Using tblite with GFN1-xTB, I calculated the Young's modulus, Debye temperature and bulk modulus of 11 crystals that contain aluminium, and these are the values.

| crystal | structure | Young's modulus (GPa) | elastic Debye temperature (K) | bulk modulus (GPa) |
|---|---|---|---|---|
| AlB5P6 | Cm | 228.71 | 810.0 | 134.77 |
| Al7AsP6 | R3m | 92.97 | 457.0 | 68.81 |
| Al3GaP4 | Pm | 91.76 | 442.0 | 63.07 |
| Al3AsP2 | I-4m2 | 89.36 | 420.4 | 69.25 |
| Al4SbAsP2 | I-4 | 82.27 | 358.6 | 71.19 |
| AlGa4As4N | I-4m2 | 77.83 | 297.9 | 64.14 |
| AlGa5As4P2 | P1 | 76.32 | 303.1 | 56.39 |
| AlGa5As5P | Pm | 74.08 | 290.0 | 56.92 |
| Al4GaAs5 | Imm2 | 73.90 | 309.5 | 64.59 |
| Al2AsP | P-3m1 | 69.42 | 333.3 | 83.87 |
| Al2Ga2SbAs3 | Pm | 66.94 | 269.3 | 60.91 |

At the top of the range in bulk modulus is AlB5P6 with 134.77 GPa, at the bottom AlGa5As4P2 with 56.39 GPa. The bulk modulus and the Debye temperature tend to go together: a higher bulk modulus mostly comes with a higher Debye temperature. Al2AsP and Al7AsP6 go against this. Al2AsP has the higher bulk modulus of the two (83.87 GPa against 68.81 GPa), but its Debye temperature of 333.3 K is lower than the 457.0 K of Al7AsP6.